Below are density of states near the Fermi level and maximum atomic spin moment for 13 crystals of two elements. They come from calculations with WC, carried out in GPAW 26.7.0. These calculations start from structures relaxed earlier with PBE.

```
crystal           DOS within 0.2 eV of the Fermi level (states/eV per atom)  max. spin moment of an atom (μB)
Mn2O3 (R-3c)                                                          0.596                             3.375
FeCu3 (P4/mmm)                                                        0.628                             2.540
FeB (Cmcm)                                                            0.790                             1.367
FeB (Pnma)                                                            0.792                             1.208
Fe2Sb (P4/nmm)                                                        0.841                             2.454
AlFe3 (Fm-3m)                                                         0.891                             2.359
Fe2P (P4/nmm)                                                         1.003                             1.666
CoAg (WC type)                                                        1.091                             1.797
CoPt (P4/mmm)                                                         1.155                             1.891
CrTe (NiAs type)                                                      1.259                             3.110
Mn3Al (Fm-3m)                                                         1.399                             0.852
CoRh (CsCl type)                                                      1.578                             2.030
FeCo (WC type)                                                        1.615                             2.310
```

In this table I see no clear relation between maximum atomic spin moment and density of states near the Fermi level. Taking the 4 crystals that contain cobalt separately, their mean density of states near the Fermi level comes to 1.360 states/eV per atom, while the others average 0.911 states/eV per atom. The density of states near the Fermi level is highest for FeCo, with 1.615 states/eV per atom, and lowest for Mn2O3, with 0.596 states/eV per atom.